Below are the elastic constant C11, band gap and Debye temperature of 7 crystals of three elements. All values were calculated with PBE in Quantum ESPRESSO 7.5.

| crystal | structure | C11 (GPa) | band gap (eV) | elastic Debye temperature (K) |
|---|---|---|---|---|
| Rb2TiF6 | P-3m1 | 43 | 4.987 | 204.9 |
| Cs2CdCl4 | I4/mmm | 30 | 3.113 | 144.8 |
| PbTiO3 | cubic perovskite | 280 | 1.681 | 480.1 |
| Al2CdTe4 | spinel | 58 | 0.581 | 199.2 |
| Pb3SeS2 | I4/mmm | 87 | 0.435 | 211.7 |
| Al4RhIr3 | Im-3m | 322 | 0.000 | 405.7 |
| GeSnS2 | P4/mmm | 104 | 0.000 | 326.4 |

A higher elastic constant C11 tended to go with a higher Debye temperature. A counterexample was Al2CdTe4 compared with Rb2TiF6. Its elastic constant C11 of 58 GPa exceeded the 43 GPa of Rb2TiF6, but its Debye temperature of 199.2 K was lower than the 204.9 K of Rb2TiF6. The lowest elastic constant C11 in the table belonged to Cs2CdCl4 (30 GPa), the highest to Al4RhIr3 (322 GPa).